Tin-doped crystals: computed change in volume per atom and distance to the site's neighbours

The table below lists the change in volume per atom and distance to the site's neighbours of 12 tin-doped crystals, calculated with rVV10 in the unnamed code.

```
crystal      crystal structure                      defect  change in volume (%)  mean distance to neighbours (Å)
CuSiO3                    Pmma  Sn-doped, cell of 30 atoms                   2.3                             1.98
WS2                   P6_3/mmc  Sn-doped, cell of 24 atoms                   3.6                             2.56
GeSe                      Pnma  Sn-doped, cell of 32 atoms                   0.4                             2.79
HgSe                    P3_221  Sn-doped, cell of 24 atoms                  -0.3                             2.94
MoTe2                 P6_3/mmc  Sn-doped, cell of 24 atoms                   4.1                             3.05
In3Te4                    R-3m  Sn-doped, cell of 28 atoms                   0.6                             3.14
GeBiSb3Te7                P3m1  Sn-doped, cell of 48 atoms                   0.7                             3.16
SbTe                     P-3m1  Sn-doped, cell of 48 atoms                  -0.3                             3.19
GeBi2Sb2Te7               P3m1  Sn-doped, cell of 36 atoms                  -0.1                             3.19
GeBiTe3                  P-31m  Sn-doped, cell of 30 atoms                  -1.1                             3.19
Bi3Te2S                  P-3m1  Sn-doped, cell of 36 atoms                  -0.4                             3.20
SiBi4Te7                 P-3m1  Sn-doped, cell of 48 atoms                  -0.4                             3.22
```

The largest change in volume per atom in the table is found for Sn-doped MoTe2 (4.1 %), and the smallest change in volume per atom for Sn-doped GeBiTe3 (-1.1 %). A larger distance to the site's neighbours mostly goes together with a smaller change in volume per atom in this table. An exception is found for Sn-doped GeBiSb3Te7 and Sn-doped HgSe: Sn-doped GeBiSb3Te7 has the larger distance to the site's neighbours of the two (3.16 Å against 2.94 Å), yet its change in volume per atom is larger (0.7 % against -0.3 %). The mean change in volume per atom is -0.3 % for the 5 crystals that contain bismuth and 1.5 % for all others in the table.